## Summary of calculated density of states near the Fermi level and defect formation energy in point defects in crystals that contain aluminium

This table covers 9 point defects in crystals that contain aluminium. The density of states near the Fermi level and defect formation energy shown for each were computed with PBEsol, and the runs were done in VASP 6.6.1.

| crystal | crystal structure | defect | DOS within 0.4 eV of the Fermi level (states/eV per atom) | defect formation energy (eV) |
|---|---|---|---|---|
| BaAl4 | I4/mmm | Ba vacancy, cell of 24 atoms | 0.320 | 3.29 |
| Al3NiPt | Cm | Pt vacancy, −0.5% biaxial strain in the (11-20) plane, cell of 29 atoms | 0.275 | 3.13 |
| TiAl2 | Pmmn | Ti vacancy, cell of 23 atoms | 0.717 | 1.71 |
| Al5Co2Ni3 | Cmmm | Al-on-Ni antisite (site 1 of 2), cell of 40 atoms | 0.467 | 1.70 |
| Al5CuMo2 | P4/mmm | Cu-on-Mo antisite (next to 12 Al), cell of 32 atoms | 0.231 | 1.33 |
| Al5Ni4Cu | P4/m | Ni vacancy, cell of 29 atoms | 0.352 | 1.15 |
| Al3Pt2 | P-3m1 | Pt vacancy, cell of 29 atoms | 0.226 | 0.69 |
| AlAg | Pm | Al-on-Ag antisite (site 3 of 4), cell of 32 atoms | 0.321 | 0.31 |
| Ta2AlCu | Pmmm | O interstitial, cell of 33 atoms | 0.509 | -1.99 |

The density of states near the Fermi level and the defect formation energy do not show any clear connection across these crystals. The crystals the Ba vacancy in BaAl4 and the Al-on-Ag antisite in AlAg have nearly the same density of states near the Fermi level, 0.320 states/eV per atom and 0.321 states/eV per atom, but clearly different values of defect formation energy, 3.29 eV and 0.31 eV.

All defects here are neutral. Their energies refer to atoms exchanged with the pure elements.